**Overview of the calculated distance to the site's neighbours and change in volume per atom of germanium-doped crystals**

For 6 germanium-doped crystals, the distance to the site's neighbours and change in volume per atom were calculated with r2SCAN. The calculations were performed with VASP, and the results are collected in the table.

```
crystal     crystal structure                      defect  mean distance to neighbours (Å)  change in volume (%)
Sb4Te5Se                  P-1  Ge-doped, cell of 30 atoms                           2.9959                −2.206
Al5Cu                   P-3m1  Ge-doped, cell of 24 atoms                           2.7714                 0.293
In3SbP2                  P3m1  Ge-doped, cell of 24 atoms                           2.6006                −2.281
NbFeSb           half-Heusler  Ge-doped, cell of 24 atoms                           2.5237                −1.273
Al4As3P                  Pmm2  Ge-doped, cell of 32 atoms                           2.4478                 0.322
Mg2Al3GaO8                 Cm  Ge-doped, cell of 28 atoms                           2.1621                 2.533
```

Of the crystals listed, Ge-doped Mg2Al3GaO8 has the largest change in volume per atom (2.533 %) and Ge-doped In3SbP2 the smallest change in volume per atom (−2.281 %). Where the change in volume per atom is larger, the distance to the site's neighbours is mostly smaller. One deviation from the trend is found when Ge-doped Sb4Te5Se is compared with Ge-doped In3SbP2: with a larger change in volume per atom (−2.206 % against −2.281 %), Ge-doped Sb4Te5Se nevertheless has a distance to the site's neighbours that is larger (2.9959 Å against 2.6006 Å). The 3 crystals that contain antimony have a mean change in volume per atom of −1.920 %, whereas the mean for the remaining crystals is 1.049 %.